### Table of formation energy and mean nearest-neighbour distance for crystals of three elements

For 12 crystals of three elements, the formation energy and mean nearest-neighbour distance were calculated with r2SCAN+D3(BJ)-ATM using the unnamed code, and the results are given below. No calculation is required for the mean atomic mass, which is fixed by the formula.

| crystal | structure | mean atomic mass (u) | formation energy (eV/atom) | mean nearest-neighbour distance (Å) |
|---|---|---|---|---|
| MgZn4S5 | Imm2 | 44.61 | -1.1597 | 2.336 |
| TiSnO4 | I-4m2 | 38.43 | -2.5442 | 1.982 |
| TaSnS4 | P2/m | 71.32 | -0.8780 | 2.486 |
| TeH3C4 | P2_1/c | 22.33 | 0.1711 | 1.242 |
| La4Se3S | Pm-3m | 103.08 | -2.3321 | 3.016 |
| Lu2Ti2O7 | Fd-3m | 50.70 | -3.6431 | 2.004 |
| GaInSe2 | R3m | 85.62 | -0.6454 | 2.556 |
| SiGeO4 | P-42_1m | 27.45 | -2.3740 | 1.786 |
| BaSrO2 | P4/mmm | 64.24 | -2.8731 | 2.676 |
| Mg4VO5 | I4/m | 22.82 | -2.8467 | 2.082 |
| YNbO4 | P2_1 | 40.97 | -3.3921 | 2.015 |
| ZrTiS6 | Pm | 41.43 | -1.3681 | 2.291 |

For most crystals in the table, a larger mean nearest-neighbour distance is accompanied by a higher mean atomic mass. Against this tendency, the mean atomic mass of Mg4VO5 (22.82 u) is lower than that of TiSnO4 (38.43 u), even though the mean nearest-neighbour distance of Mg4VO5 (2.082 Å) is larger than that of TiSnO4 (1.982 Å). Another exception is given by ZrTiS6 and Lu2Ti2O7. Although the mean nearest-neighbour distance of ZrTiS6 is larger than that of Lu2Ti2O7 (2.291 Å against 2.004 Å), the mean atomic mass of ZrTiS6 is lower (41.43 u against 50.70 u). The largest mean nearest-neighbour distance in the table is found for La4Se3S (3.016 Å), the smallest for TeH3C4 (1.242 Å).